Below are 12 point defects in crystals that contain zirconium with their change in volume per atom and distance to the site's neighbours. The values come from PET-OMAD-S calculations in UPET.

| crystal | crystal structure | defect | change in volume (%) | mean distance to neighbours (Å) |
|---|---|---|---|---|
| ScZrAgSe4 | Imma | Te-doped, cell of 56 atoms | 0.666 | 2.815 |
| Zr4TiCN4 | Immm | 25% O | 0.383 | 2.309 |
| ZrHf3Al2N2 | P3m1 | 12.5% Ga | -0.179 | 3.050 |
| Zr2NiAs2 | P6_3/mmc | 25% Sc | 0.106 | 2.845 |
| ZrTi2Pb3O9 | Pm | Sr-doped, cell of 30 atoms | -0.820 | 2.668 |
| Zr2InN | P6_3/mmc | Zn-doped, cell of 32 atoms | -0.861 | 3.151 |
| ZrNbSi2 | Pmc2_1 | 25% Sc | -0.245 | 2.691 |
| Zr2Ti3N5 | I4/mmm | 10% C | 0.833 | 2.216 |
| ZrTi5N6 | P-3m1 | 16.7% B | 3.368 | 2.273 |
| ZrAs | P6_3/mmc | 6.25% P | -0.668 | 2.555 |
| ZrHf3N4 | I4/mmm | 12.5% C | 0.937 | 2.240 |
| ZrHf6N7 | C2/m | 14.3% C | 1.063 | 2.245 |

Of all the entries, Zn-doped Zr2InN has the largest distance to the site's neighbours, at 3.151 Å. The smallest is that of Zr2Ti3N5 with 10% C, at 2.216 Å. There is a general tendency for the change in volume per atom to decrease as the distance to the site's neighbours increases. Te-doped ScZrAgSe4 and ZrAs with 6.25% P go against this: Te-doped ScZrAgSe4 has the larger distance to the site's neighbours (2.815 Å against 2.555 Å), yet its change in volume per atom is larger (0.666 % against -0.668 %).